## Defect formation energy and maximum gap near the Fermi level of tellurium vacancies in crystals that contain tellurium

For 7 tellurium vacancies in crystals that contain tellurium we calculated the defect formation energy and maximum gap near the Fermi level with PBEsol, running VASP, and the results are summarised below.

\begin{tabular}{lrrrr}
\hline
crystal & crystal structure & defect & defect formation energy (eV) & max. gap near the Fermi level (eV) \\
\hline
HfTeS & – & Te vacancy, sheet, cell of 35 atoms & 2.26 & 0.5 \\
Cd4TeSeS2 & R3m & Te vacancy, cell of 31 atoms & 1.83 & 0.5 \\
SrBi2Te4 & – & Te vacancy (3-fold site), sheet, cell of 27 atoms & 1.71 & 0.6 \\
Sc2Te2Se & – & Te vacancy (6-fold site), sheet, cell of 34 atoms & 3.27 & 0.6 \\
BiSb3Te6 & – & Te vacancy (site 6 of 6), sheet, cell of 19 atoms & 1.29 & 0.3 \\
ZnCd2Te2Se & P3m1 & Te vacancy (next to 1 Cd and 3 Zn), cell of 23 atoms & 2.83 & 0.8 \\
Zn3Cd3Te4Se2 & P3m1 & Te vacancy (site 3 of 4), cell of 35 atoms & 3.05 & 0.2 \\
\hline
\end{tabular}

Of these crystals, the Te vacancy in ZnCd2Te2Se has the largest maximum gap near the Fermi level, at 0.8 eV, whilst the Te vacancy in Zn3Cd3Te4Se2 has the smallest maximum gap near the Fermi level, at 0.2 eV. The maximum gap near the Fermi level and the defect formation energy do not appear to be related here in any clear way.

Defect energies refer to neutral defects, with atoms exchanged with the pure elements.